## Calculated electron affinity, ionisation energy and minimum direct gap of films that contain oxygen

Calculations with HSE06, carried out in the unnamed code, yielded the electron affinity, ionisation energy and minimum direct gap of the 9 films that contain oxygen shown in the table. The geometries were taken from an earlier relaxation with LDA.

| crystal | crystal structure | film | electron affinity (eV) | ionisation energy (eV) | minimum direct gap (eV) |
|---|---|---|---|---|---|
| CdO(10-10) | wurtzite | 15.5 Å | 5.10 | 6.3 | 1.17 |
| Ga2O3(001) | C2/m | 22.3 Å | 4.85 | 7.9 | 3.04 |
| ZrTi3O8(100) | Cmmm | 9.7 Å | 5.30 | 8.4 | 3.08 |
| TiO2(110) | rutile | 6.4 Å | 4.49 | 8.6 | 4.12 |
| Sr2HfSnO6(100) | I4/m | 11.3 Å | 2.62 | 7.1 | 4.45 |
| ScInO3(0001) | R-3 | 9.5 Å | 2.71 | 7.4 | 4.69 |
| LaYO3(001) | C2/m | 11.4 Å | 1.13 | 5.8 | 4.77 |
| CaMoO4(001) | I4_1/a | 5.5 Å | 3.19 | 8.4 | 5.22 |
| LuTaO4(010) | Pc | 10.1 Å | 3.00 | 8.4 | 5.45 |

A larger electron affinity is in general accompanied by a smaller minimum direct gap. The tendency is not followed by CaMoO4(001) and Sr2HfSnO6(100). Although the electron affinity of CaMoO4(001) is larger (3.19 eV against 2.62 eV), its minimum direct gap is larger than that of Sr2HfSnO6(100) (5.22 eV against 4.45 eV). The largest minimum direct gap in the table is found for LuTaO4(010) (5.45 eV), the smallest for CdO(10-10) (1.17 eV).